**Computed band gaps for crystals that contain silicon**

We calculated the band gaps of 16 crystals that contain silicon with HSE06@PBE, using GPAW, and collected the results in the table. The crystal structures were relaxed beforehand with another method, LDA. The formula alone determines the mean atomic mass, so that column is not a result of the calculations.

```
crystal            band gap (eV)  mean atomic mass (u)
SiO2 (P6_222)                7.6                  20.0
SiO2 (fluorite)              3.7                  20.0
SiO2 (C222_1)                7.5                  20.0
SiO2 (P4_2/mnm)              7.8                  20.0
Si2GeO6 (C2)                 6.9                  25.0
Si3SnO8 (P3m1)               5.2                  27.6
Be2SiSnN4 (Aem2)             4.0                  27.6
TaAlSi2O8 (I-4m2)            6.0                  32.7
SiGe5N8 (Pm)                 4.1                  35.9
SiGeSn2O8 (C2/m)             3.6                  38.8
SiGeSnN4 (P2_1/m)            3.3                  39.4
SiTe2O6 (P2_1/c)             5.0                  42.1
HfSiO4 (Cmmm)                3.8                  45.1
HfSiN2O (Cc)                 5.0                  50.1
SiGe3 (P6_3mc)               0.9                  61.5
SiSe2 (Fdd2)                 3.1                  62.0
```

Where the mean atomic mass is higher, the band gap is usually smaller. An exception is TaAlSi2O8: its mean atomic mass is higher than that of SiO2 (fluorite) (32.7 u against 20.0 u), yet its band gap is larger (6.0 eV against 3.7 eV). The same happens with HfSiN2O and SiGeSn2O8: the mean atomic mass of HfSiN2O is higher (50.1 u against 38.8 u), but its band gap of 5.0 eV is larger than the 3.6 eV of SiGeSn2O8. The largest band gap in the table belongs to SiO2 (P4_2/mnm) (7.8 eV), the smallest to SiGe3 (0.9 eV). Take the 11 crystals that contain oxygen. Their mean band gap is 5.6 eV, against 3.1 eV for the others. These calculations say nothing about whether each crystal can actually be made. Some exist only on paper.